Below are GFN1-xTB values of maximum gap near the Fermi level, distance to the site's neighbours and change in volume per atom for 9 point defects in crystals that contain silicon, obtained with tblite.

```
crystal   crystal structure                                                                defect  max. gap near the Fermi level (eV)  mean distance to neighbours (Å)  change in volume (%)
SiC3                    R3m  P-doped, −0.75% biaxial strain in the (0001) plane, cell of 28 atoms                               1.330                           1.9527                   2.5
Si4SnC5                 R3m                                            Ge-doped, cell of 30 atoms                               1.907                           2.0050                   0.6
SiGe            zinc blende                                                               3.7% Ga                               0.308                           2.5300                   0.5
Si                 I4_1/amd     Ga-doped, +1% biaxial strain in the (001) plane, cell of 54 atoms                               0.276                           2.5006                   0.5
Si3Ge                  P3m1   P-doped, −1.5% biaxial strain in the (0001) plane, cell of 36 atoms                               0.312                           2.3699                  -0.3
Si11Sn                   Cm                                            As-doped, cell of 36 atoms                               0.507                           2.5663                  -0.5
Si4Ge5Sn                 Cm                                            As-doped, cell of 30 atoms                               0.377                           2.5186                  -0.8
SiC                    R-3m                                             P-doped, cell of 28 atoms                               0.925                           1.9044                  -1.2
Si5SnC6                  Pm                                             P-doped, cell of 24 atoms                               1.611                           1.8738                  -1.4
```

Among these crystals, P-doped SiC3 shows the largest change in volume per atom and P-doped Si5SnC6 the smallest, with 2.5 % and -1.4 %. Change in volume per atom and distance to the site's neighbours show no clear relation in this table.